### Crystals that contain tin: minimum optical phonon frequency, maximum zone-centre phonon frequency without LO shift, density and estimated Vickers hardness

This entry covers 10 crystals that contain tin. Their minimum optical phonon frequency, maximum zone-centre phonon frequency without LO shift, density and estimated Vickers hardness were calculated with SevenNet-l3i5, using SevenNet.

| crystal | structure | min. optical phonon at Γ (cm⁻¹) | max. phonon at Γ, no LO shift (cm⁻¹) | density (g/cm³) | estimated Vickers hardness (GPa) |
|---|---|---|---|---|---|
| Si5Sn | Cmc2_1 | 41.5 | 467 | 2.97 | 4 |
| Si3Sn | P-4m2 | 128.1 | 433 | 3.52 | 5 |
| Si5SnC6 | P31m | 175.7 | 791 | 4.08 | 18 |
| Si5Ge6Sn | Cm | 59.5 | 347 | 4.19 | 5 |
| Si3Sn4C | P3m1 | 45.0 | 522 | 4.73 | 4 |
| Si3Sn5 | P3m1 | 25.5 | 378 | 4.75 | 2 |
| SiGeSn2 | R3m | 59.0 | 312 | 4.99 | 3 |
| SiGe2Sn3 | P3m1 | 32.9 | 309 | 5.09 | 2 |
| SiSnC2 | P6_3mc | 78.9 | 863 | 5.36 | 14 |
| GeSn2N4 | P2_1/m | 63.1 | 784 | 5.51 | 6 |

The 3 crystals that contain carbon have a mean estimated Vickers hardness of 12 GPa. The others have a mean of 4 GPa. A higher minimum optical phonon frequency usually goes with a higher estimated Vickers hardness here. This is a tendency, not a strict rule. Compare Si3Sn with GeSn2N4. The minimum optical phonon frequency of Si3Sn is higher, at 128.1 cm⁻¹ versus 63.1 cm⁻¹. Its estimated Vickers hardness, at 5 GPa versus 6 GPa, is lower all the same.